Here we give the band gaps of 10 crystals of space group Cmcm that contain oxygen. The values come from SCAN calculations in VASP. Before these calculations, all structures had been relaxed with PBEsol. Note one point about the mean atomic mass. It is taken from the formula, not calculated.

```
crystal  band gap (eV)  mean atomic mass (u)
MgSb2O5          0.000                  43.5
CaSO4            6.782                  22.7
Cs2PbO3          1.965                  86.8
LiH2ClO          6.297                  12.1
MgHf2O5          5.406                  57.7
MgSn2O5          2.470                  42.7
LiTaO3           4.107                  47.2
NaMgVO4          3.950                  23.2
MgAl2O4          6.020                  20.3
MgSO4            6.387                  20.1
```

CaSO4 has the largest band gap in the table, 6.782 eV. MgSb2O5 has the smallest, 0.000 eV. The table shows a trend. When the band gap is larger, the mean atomic mass is mostly lower. Compare MgHf2O5 and MgSn2O5: band gap 5.406 eV and 2.470 eV, mean atomic mass 57.7 u and 42.7 u. Here the crystal with the larger band gap has the higher mean atomic mass, against the trend.